### Crystals that contain copper: elastic constant C11, mean nearest-neighbour distance, elastic constant C12 and elastic constant C44

I calculated the elastic constant C11, mean nearest-neighbour distance, elastic constant C12 and elastic constant C44 of 13 crystals that contain copper with MACE-MPA-0 in MACE, and the table below lists the results.

```
crystal     structure  C11 (GPa)  mean nearest-neighbour distance (Å)  C12 (GPa)  C44 (GPa)
CuS          P4_2/mmc       97.6                                 2.30         30        1.1
CaAlCuSb2        P3m1       92.0                                 2.75         39       13.0
Ca3Cu8          Im-3m       97.6                                 2.63         44       33.8
In4CuAg          I422       73.3                                 2.88         47        8.4
Cu2HgSiSe4      I-42m       75.9                                 2.41         52       29.1
InCu        CsCl type       75.3                                 2.85         80       12.1
Cu2AgSn         F-43m       75.6                                 2.77        101       19.9
TiAlCu2          P4mm      157.4                                 2.58        106       96.7
NiCu2Sn         F-43m      117.6                                 2.62        127       69.0
Mn2CuPt         F-43m      125.5                                 2.61        148      100.3
TiCu          WC type      128.9                                 2.70        154       23.1
BeNiCu2        P4/mmm      206.7                                 2.42        156      103.3
NaLu2CuO4       I-4m2      170.6                                 2.23        177       51.6
```

There is a tendency for the elastic constant C11 to be higher in crystals whose elastic constant C44 is higher, but it does not hold for every pair. An exception I find is Cu2AgSn, whose elastic constant C44 (19.9 GPa) is higher than that of CuS (1.1 GPa) while its elastic constant C11 (75.6 GPa) is lower than that of CuS (97.6 GPa). The highest elastic constant C11 here belongs to BeNiCu2, at 206.7 GPa. At the other end is In4CuAg, with 73.3 GPa.